This table holds minimum direct gap, formation energy and mean nearest-neighbour distance of 8 crystals of space group P-3m1 that contain oxygen. Each value is a PBEsol result from VASP.

```
crystal	minimum direct gap (eV)	formation energy (eV/atom)	mean nearest-neighbour distance (Å)
Mg4CdSnO6	1.206	-2.1366	2.174
ScGa3Cu4O8	1.495	-1.6441	1.883
AlBiO3	1.534	-1.7427	2.134
W2TeO9	1.969	-1.7553	1.897
SrNb2Sn3O9	2.084	-2.1189	2.091
Sr3ZrTi2O9	2.398	-3.3064	2.118
ScInW2O8	3.183	-2.3001	1.899
ZrHf2O6	3.666	-3.5867	2.172
```

Minimum direct gap and formation energy tend to move in opposite directions. A larger minimum direct gap usually comes with a lower formation energy. AlBiO3 and Mg4CdSnO6 go against this. AlBiO3 has the larger minimum direct gap (1.534 eV against 1.206 eV), yet its formation energy is higher: −1.7427 eV/atom against −2.1366 eV/atom. Of all entries, ZrHf2O6 shows the largest minimum direct gap (3.666 eV) and Mg4CdSnO6 the smallest (1.206 eV).